# Comparing crystals of three elements by elastic constant C44, effective electron mass and elastic constant C13

Here are 17 crystals of three elements with their elastic constant C44, effective electron mass and elastic constant C13. Every value comes from an r2SCAN calculation run in VASP 6.6.1.

```json
[
  {"crystal": "ScCuS2", "structure": "R-3m", "C44 (GPa)": 0.7, "electron mass (mₑ)": 0.7, "C13 (GPa)": 56.07},
  {"crystal": "RbClO3", "structure": "R3m", "C44 (GPa)": 13.7, "electron mass (mₑ)": 1.2, "C13 (GPa)": 15.15},
  {"crystal": "InAlSb2", "structure": "P3m1", "C44 (GPa)": 21.7, "electron mass (mₑ)": 0.1, "C13 (GPa)": 23.82},
  {"crystal": "AgGaS2", "structure": "I-42d", "C44 (GPa)": 23.8, "electron mass (mₑ)": 0.2, "C13 (GPa)": 60.32},
  {"crystal": "Mg3Hg2S5", "structure": "I-4m2", "C44 (GPa)": 27.3, "electron mass (mₑ)": 0.2, "C13 (GPa)": 53.19},
  {"crystal": "AlInAs2", "structure": "P3m1", "C44 (GPa)": 28.6, "electron mass (mₑ)": 0.1, "C13 (GPa)": 32.69},
  {"crystal": "MgPbP2", "structure": "I-42d", "C44 (GPa)": 35.7, "electron mass (mₑ)": 0.1, "C13 (GPa)": 44.54},
  {"crystal": "CuInS2", "structure": "P-4m2", "C44 (GPa)": 37.2, "electron mass (mₑ)": 0.1, "C13 (GPa)": 61.85},
  {"crystal": "AlGa2As3", "structure": "P3m1", "C44 (GPa)": 41.9, "electron mass (mₑ)": 0.1, "C13 (GPa)": 33.64},
  {"crystal": "CdAs2O6", "structure": "P-31m", "C44 (GPa)": 46.4, "electron mass (mₑ)": 0.3, "C13 (GPa)": 78.69},
  {"crystal": "AlGa2P3", "structure": "P3m1", "C44 (GPa)": 49.1, "electron mass (mₑ)": 0.4, "C13 (GPa)": 41.46},
  {"crystal": "Al4AsP3", "structure": "I-42m", "C44 (GPa)": 65.3, "electron mass (mₑ)": 0.3, "C13 (GPa)": 64.53},
  {"crystal": "MgAs2O6", "structure": "P-42_1m", "C44 (GPa)": 93.8, "electron mass (mₑ)": 0.3, "C13 (GPa)": 125.82},
  {"crystal": "CaMg2N2", "structure": "P-3m1", "C44 (GPa)": 97.8, "electron mass (mₑ)": 0.2, "C13 (GPa)": 56.59},
  {"crystal": "AlIn2N3", "structure": "I-4m2", "C44 (GPa)": 101.6, "electron mass (mₑ)": 0.1, "C13 (GPa)": 134.44},
  {"crystal": "ScInN2", "structure": "P4/mmm", "C44 (GPa)": 140.6, "electron mass (mₑ)": 0.1, "C13 (GPa)": 130.92},
  {"crystal": "YSc2N3", "structure": "P-3m1", "C44 (GPa)": 145.3, "electron mass (mₑ)": 0.2, "C13 (GPa)": 90.72}
]
```

Of all the crystals here, YSc2N3 has the highest elastic constant C44 (145.3 GPa) and ScCuS2 the lowest (0.7 GPa). Here elastic constant C13 and elastic constant C44 go hand in hand. Where the elastic constant C13 is higher, the elastic constant C44 is usually higher too. The trend does not hold for ScCuS2 and AlInAs2. With 56.07 GPa against 32.69 GPa, ScCuS2 is the one whose elastic constant C13 is higher, but its elastic constant C44 is lower (0.7 GPa against 28.6 GPa). A further case involves AgGaS2 and AlGa2As3: although AgGaS2 has the higher elastic constant C13, 60.32 GPa to the 33.64 GPa of AlGa2As3, the elastic constant C44 of AgGaS2 is lower, 23.8 GPa against 41.9 GPa. The elastic constant C13 barely differs between ScCuS2 (56.07 GPa) and CaMg2N2 (56.59 GPa), but the elastic constant C44 clearly does, at 0.7 GPa and 97.8 GPa. Averaged over the 4 crystals that contain nitrogen, the elastic constant C44 is 121.3 GPa. Averaged over all the others, it is 37.3 GPa.